Results for crystals that contain molybdenum: density of states near the Fermi level and mean nearest-neighbour distance

Listed below are the density of states near the Fermi level and mean nearest-neighbour distance of 13 crystals that contain molybdenum. The numbers come from calculations with PBEsol as the method and GPAW as the code. Unlike the other columns, the mean atomic mass needs no calculation. It is fixed by the chemical formula.

| crystal | mean atomic mass (u) | DOS within 0.2 eV of the Fermi level (states/eV per atom) | mean nearest-neighbour distance (Å) |
|---|---|---|---|
| Pt3Mo2 (P-3m1) | 155.4 | 1.264 | 2.72 |
| NiPd2MoGe2 (P-4m2) | 85.5 | 1.056 | 2.48 |
| ZrMoSi (P-62m) | 71.8 | 1.042 | 2.62 |
| TiMo2S4 (C2/m) | 52.6 | 0.655 | 2.40 |
| MoC (zinc blende) | 54.0 | 0.592 | 2.01 |
| Ti3MoSi4 (Pm) | 44.0 | 0.590 | 2.46 |
| WMo (Ama2) | 139.9 | 0.505 | 2.58 |
| W2Mo (CdI2 type) | 154.5 | 0.498 | 2.72 |
| TaWMo2P4 (Amm2) | 85.1 | 0.388 | 2.45 |
| HfMoB4 (Pmmm) | 52.9 | 0.356 | 1.98 |
| MoC2 (P6_222) | 40.0 | 0.344 | 2.12 |
| Ta2NbMoP4 (Pmm2) | 84.3 | 0.322 | 2.48 |
| HfW2MoSi5 (Cm) | 86.9 | 0.080 | 2.59 |

WMo and HfW2MoSi5 sit almost level in mean nearest-neighbour distance (2.58 Å and 2.59 Å), while their mean atomic mass values, 139.9 u and 86.9 u, are well apart. Crystals with a larger mean nearest-neighbour distance tend to have a higher mean atomic mass as well. ZrMoSi and NiPd2MoGe2 go against this tendency: ZrMoSi has the larger mean nearest-neighbour distance (2.62 Å against 2.48 Å), yet its mean atomic mass is lower, 71.8 u against 85.5 u. The tendency is broken by Ti3MoSi4 and MoC as well. Here the larger mean nearest-neighbour distance belongs to Ti3MoSi4, 2.46 Å as opposed to 2.01 Å, whereas the mean atomic mass is lower for Ti3MoSi4 (44.0 u) than for MoC (54.0 u).